### Computed surface energy and band gap for a set of films that contain zinc

Calculated values of surface energy and band gap are given for 7 films that contain zinc. All calculations were carried out in Quantum ESPRESSO 7.5 at the PBEsol level.

| crystal | crystal structure | film | surface energy (J/m²) | band gap (eV) |
|---|---|---|---|---|
| MgZnSeS(11-20) | P3m1 | 6.0 Å | 0.42 | 2.705 |
| MgZn3CdSe5(100) | Imm2 | 4.1 Å | 0.34 | 2.171 |
| MgZn2O3(010) | Imm2 | 19.4 Å | 1.06 | 1.512 |
| BaZn2As2(101) | I4/mmm | 11.7 Å | 0.64 | 0.338 |
| VZn2Au(110) | P4/mmm | 7.7 Å | 1.54 | 0.000 |
| Mn2ZnNi(110) | P4/mmm | 4.1 Å | 1.82 | 0.000 |
| ZnPbPN(11-20) | P3m1 | 7.5 Å | 0.58 | 0.000 |

For the subset of 3 crystals that contain magnesium, the average band gap amounts to 2.129 eV, whereas the other crystals average 0.085 eV. The surface energies roughly run against the band gaps, with the lower surface energies found mostly among the crystals of larger band gap. Compare MgZn2O3(010) and ZnPbPN(11-20): the band gap is larger for MgZn2O3(010) (1.512 eV against 0.000 eV), whereas the surface energy of MgZn2O3(010) is higher (1.06 J/m² against 0.58 J/m²). This does not follow the tendency.